The table lists the electronic permittivity, minimum optical phonon frequency and elastic constant C13 of 9 crystals that contain fluorine. All values were calculated with PBEsol in VASP.

```
crystal           electronic relative permittivity  min. optical phonon at Γ (cm⁻¹)  C13 (GPa)
NaInF4 (R-3m)                                 2.35                              113         37
Na2MgF4 (I4/mmm)                              1.89                              −49         32
LaH2F (P6/mmm)                                3.98                               46          9
BaSrF4 (P4/nmm)                               2.36                               64         47
CsCdCO3F (P-6m2)                              3.15                             −294         45
PbBrF (P4/nmm)                                5.55                               43         39
Lu2YF9 (P-3m1)                                2.41                               35         20
RbLuF4 (R-3m)                                 2.28                               64         34
CaIF (P4/nmm)                                 3.86                               54          9
```

The table shows no clear relation between the minimum optical phonon frequency and the electronic permittivity. In minimum optical phonon frequency, NaInF4 leads the table with 113 cm⁻¹. CsCdCO3F comes last with −294 cm⁻¹. In the table, negative phonon frequencies stand for imaginary ones. An imaginary frequency means the structure is not stable in this form.